### Calculated substitution energy, change in volume per atom and distance to the site's neighbours for a set of point defects in crystals that contain indium

For 12 point defects in crystals that contain indium, the substitution energy, change in volume per atom and distance to the site's neighbours given here were obtained from calculations with MACE-MPA-0, performed in MACE.

```json
[
  {"crystal": "Sc3InO", "crystal structure": "Pm-3m", "defect": "S-doped, cell of 35 atoms", "substitution energy (eV)": 3.2, "change in volume (%)": 3.5, "mean distance to neighbours (Å)": 2.406},
  {"crystal": "Sc2Al2InN5", "crystal structure": "R3m", "defect": "Zn-doped, cell of 40 atoms", "substitution energy (eV)": 2.9, "change in volume (%)": 1.0, "mean distance to neighbours (Å)": 2.211},
  {"crystal": "InGaZnO4", "crystal structure": "R3m", "defect": "Bi-doped, cell of 28 atoms", "substitution energy (eV)": 1.9, "change in volume (%)": 4.7, "mean distance to neighbours (Å)": 2.292},
  {"crystal": "AlInP2", "crystal structure": "P-4m2", "defect": "Ge-doped, cell of 32 atoms", "substitution energy (eV)": 1.7, "change in volume (%)": 0.5, "mean distance to neighbours (Å)": 2.428},
  {"crystal": "Ga2InP3", "crystal structure": "I-4m2", "defect": "Ge-doped, cell of 30 atoms", "substitution energy (eV)": 1.3, "change in volume (%)": 0.3, "mean distance to neighbours (Å)": 2.412},
  {"crystal": "InCuSe2", "crystal structure": "I-42d", "defect": "Rh-doped, cell of 32 atoms", "substitution energy (eV)": 1.1, "change in volume (%)": 0.4, "mean distance to neighbours (Å)": 2.487},
  {"crystal": "La2GaIn", "crystal structure": "P4/mmm", "defect": "Cu-doped, cell of 32 atoms", "substitution energy (eV)": 0.9, "change in volume (%)": -0.6, "mean distance to neighbours (Å)": 3.238},
  {"crystal": "AlIn2SbAs2", "crystal structure": "P3m1", "defect": "Sn-doped, −1.6% biaxial strain in the (0001) plane, cell of 24 atoms", "substitution energy (eV)": 0.4, "change in volume (%)": 0.2, "mean distance to neighbours (Å)": 2.761},
  {"crystal": "ScAlGaInO6", "crystal structure": "R3", "defect": "Zr-doped, cell of 40 atoms", "substitution energy (eV)": 0.4, "change in volume (%)": 0.8, "mean distance to neighbours (Å)": 2.144},
  {"crystal": "In2Ag", "crystal structure": "I4/mcm", "defect": "Cd-doped, cell of 24 atoms", "substitution energy (eV)": 0.2, "change in volume (%)": 1.6, "mean distance to neighbours (Å)": 3.044},
  {"crystal": "YScInN3", "crystal structure": "Imm2", "defect": "Ti-doped, cell of 30 atoms", "substitution energy (eV)": 0.1, "change in volume (%)": -2.4, "mean distance to neighbours (Å)": 2.220},
  {"crystal": "Al3InSb4", "crystal structure": "P-43m", "defect": "As-doped, cell of 32 atoms", "substitution energy (eV)": -0.3, "change in volume (%)": -1.4, "mean distance to neighbours (Å)": 2.572}
]
```

The highest substitution energy in the table belongs to S-doped Sc3InO, with 3.2 eV. The lowest substitution energy is that of As-doped Al3InSb4, with -0.3 eV. In general, the substitution energy tends to be higher where the change in volume per atom is larger. A counterexample is provided by Cd-doped In2Ag and Ge-doped Ga2InP3. With a change in volume per atom of 1.6 %, Cd-doped In2Ag exceeds the 0.3 % of Ge-doped Ga2InP3 in this respect, yet its substitution energy is lower: 0.2 eV, as opposed to 1.3 eV for Ge-doped Ga2InP3. Energies are given for neutral defects, with the pure elements serving as the reference for atoms added or removed.